Results for films with (10-10) faces: ionisation energy and band gap

Here you find 9 films with (10-10) faces, each with its ionisation energy and band gap. These numbers come from PBE calculations run in PySCF.

\begin{tabular}{lrrrr}
\hline
crystal & crystal structure & film & ionisation energy (eV) & band gap (eV) \\
\hline
In2AsN(10-10) & – & 8 Å, N at the surface & 4.725 & 0.178 \\
In2SbAs(10-10) & – & 8 Å, Sb at the surface & 4.210 & 0.286 \\
InAs(10-10) & – & 8 Å, As at the surface & 4.839 & 0.820 \\
In2AsP(10-10) & – & 8 Å, P at the surface & 5.312 & 1.007 \\
Cd2TeSe(10-10) & – & 8 Å, Te at the surface & 5.091 & 1.041 \\
CdSe(10-10) & – & 8 Å, Se at the surface & 5.744 & 1.379 \\
Cd2SeS(10-10) & – & 8 Å, S at the surface & 6.002 & 1.533 \\
CsTlI2(10-10) & P-3m1 & 4.5 Å & 5.401 & 2.790 \\
K3I2Br(10-10) & P-3m1 & 4.3 Å & 5.171 & 2.991 \\
\hline
\end{tabular}

Crystals with a larger band gap mostly have a higher ionisation energy as well. K3I2Br(10-10) and CdSe(10-10) go against this tendency. With a band gap of 2.991 eV, K3I2Br(10-10) is above CdSe(10-10) (1.379 eV), while the ionisation energy of K3I2Br(10-10), 5.171 eV, is lower than that of CdSe(10-10), 5.744 eV. Cd2SeS(10-10) has the highest ionisation energy of all entries (6.002 eV), while In2SbAs(10-10) has the lowest (4.210 eV). Averaged over the 4 crystals that contain indium, the ionisation energy is 4.771 eV. For the remaining crystals the mean is 5.482 eV.